## Crystals of space group R3 that contain silver: computed band gap and mean nearest-neighbour distance

The table lists the band gap and mean nearest-neighbour distance of 14 crystals of space group R3 that contain silver, which we calculate with PBEsol in VASP 6.6.1. The column for the mean atomic mass follows from each formula and needs no calculation.

| crystal | band gap (eV) | mean atomic mass (u) | mean nearest-neighbour distance (Å) |
|---|---|---|---|
| LiAgIr2O6 | 0.00 | 60 | 1.9801 |
| In6NiCu2Ag3Au3 | 0.00 | 119 | 2.6770 |
| InAg4Bi | 0.00 | 126 | 2.9220 |
| In4AgAu3 | 0.00 | 145 | 2.8108 |
| Ag6BiPS6 | 0.98 | 77 | 2.3800 |
| InAgAu4 | 0.00 | 168 | 2.8881 |
| LiNb2AgO6 | 2.07 | 40 | 1.9611 |
| MnCdAg2Cl6 | 1.38 | 60 | 2.5282 |
| NaTiAgWO6 | 1.46 | 46 | 1.9661 |
| V2AgHO6 | 1.01 | 31 | 1.6936 |
| TiAg2WO6 | 1.39 | 54 | 1.9627 |
| NaTaNbAgO6 | 2.67 | 50 | 2.0030 |
| Ag3SBr | 0.60 | 87 | 2.5485 |
| Al4NiAg3 | 0.00 | 61 | 2.5396 |

In most cases a higher mean atomic mass comes with a larger mean nearest-neighbour distance. A comparison of LiAgIr2O6 and NaTaNbAgO6 runs against this tendency. LiAgIr2O6 has the higher mean atomic mass of the two (60 u against 50 u), while its mean nearest-neighbour distance (1.9801 Å) is smaller than that of NaTaNbAgO6 (2.0030 Å). The mean nearest-neighbour distance spans from 1.6936 Å for V2AgHO6 to 2.9220 Å for InAg4Bi.